# Calculated formation energy and mean nearest-neighbour distance of crystals that contain scandium

We calculated the formation energy and mean nearest-neighbour distance for 19 crystals that contain scandium with PET-OMAD-S in UPET, and the results are listed below. The mean atomic mass is worked out from the formula, not from the calculations.

```
crystal            mean atomic mass (u)  formation energy (eV/atom)  mean nearest-neighbour distance (Å)
Li2ScTaTe4 (P2/m)                 93.77                       -0.81                                2.831
ScTaPb2S6 (Fm-3m)                 83.27                       -0.82                                2.598
ScTi6W (P-6m2)                    64.50                        0.11                                2.849
LuScS3 (Pnma)                     63.22                       -1.82                                2.554
LuScIn2N4 (Cm)                    63.20                       -0.82                                2.278
Li3ScPd4 (Im-3m)                  61.43                       -0.56                                2.629
LuScGaN3 (I4mm)                   55.28                       -1.21                                2.140
ScCu (Cmcm)                       54.25                       -0.24                                2.643
Lu2Mg9Sc (P-3m1)                  51.14                        0.01                                3.179
Y6ScInN8 (C2/m)                   50.33                       -1.63                                2.366
YSc2InN4 (Cm)                     43.71                       -1.43                                2.270
Y3Sc4N7 (Cm)                      38.90                       -1.95                                2.258
YSc2GaN4 (I-4m2)                  38.07                       -1.43                                2.220
Sc4InN5 (I4/mmm)                  36.47                       -1.62                                2.215
Sc3GaN4 (C2/m)                    32.58                       -1.58                                2.186
Sc5AlN6 (Cm)                      27.98                       -1.82                                2.070
Sc8AlBN10 (R-3m)                  26.88                       -1.64                                2.160
Sc2AlBN4 (Cm)                     22.97                       -1.27                                1.764
ScBN2 (P-4m2)                     20.95                       -0.86                                1.768
```

- Of all the crystals in the table, Lu2Mg9Sc has the largest mean nearest-neighbour distance, 3.179 Å, and Sc2AlBN4 has the smallest, 1.764 Å.
- Crystals with a higher mean atomic mass mostly have a larger mean nearest-neighbour distance as well.
- ScTaPb2S6 and Lu2Mg9Sc go against this. With 83.27 u, ScTaPb2S6 has the higher mean atomic mass (for Lu2Mg9Sc it is 51.14 u), but the mean nearest-neighbour distance of ScTaPb2S6, 2.598 Å, is smaller than that of Lu2Mg9Sc, 3.179 Å.
- Here is one more case that breaks the pattern. The mean atomic mass is higher for LuScGaN3 (55.28 u) than for Y3Sc4N7 (38.90 u), yet the mean nearest-neighbour distance of LuScGaN3, 2.140 Å, is smaller than the 2.258 Å found for Y3Sc4N7.
- For Lu2Mg9Sc, the mean atomic mass is 51.14 u and the mean nearest-neighbour distance is 3.179 Å. For Y6ScInN8, the mean atomic mass is close at 50.33 u, but the mean nearest-neighbour distance is clearly different at 2.366 Å.